# Crystals with the cubic Laves structure, calculated bulk modulus and lattice parameter a

For 8 crystals with the cubic Laves structure, the bulk modulus and lattice parameter a were calculated at the PBE level in SIESTA. The results are tabulated below. Unlike the other columns, the mean atomic mass came directly from the composition.

```
crystal,bulk modulus (GPa),mean atomic mass (u),a (Å)
CsP2,42.54,65.0,8.3972
LiAg2,53.73,74.2,7.8359
NbZn2,157.41,74.6,7.0993
NaPt2,124.41,137.7,7.5768
MgPt2,161.92,138.2,7.5023
YPt2,169.08,159.7,7.6895
LaPt2,153.62,176.4,7.8501
CsBi2,29.72,183.6,9.8716
```

The bulk modulus ranged from 29.72 GPa for CsBi2 to 169.08 GPa for YPt2. As a rule, where the bulk modulus was higher, the lattice parameter a was smaller. Against the tendency, YPt2 shows a higher bulk modulus than NbZn2 (169.08 GPa vs. 157.41 GPa), while its lattice parameter a is larger (7.6895 Å vs. 7.0993 Å).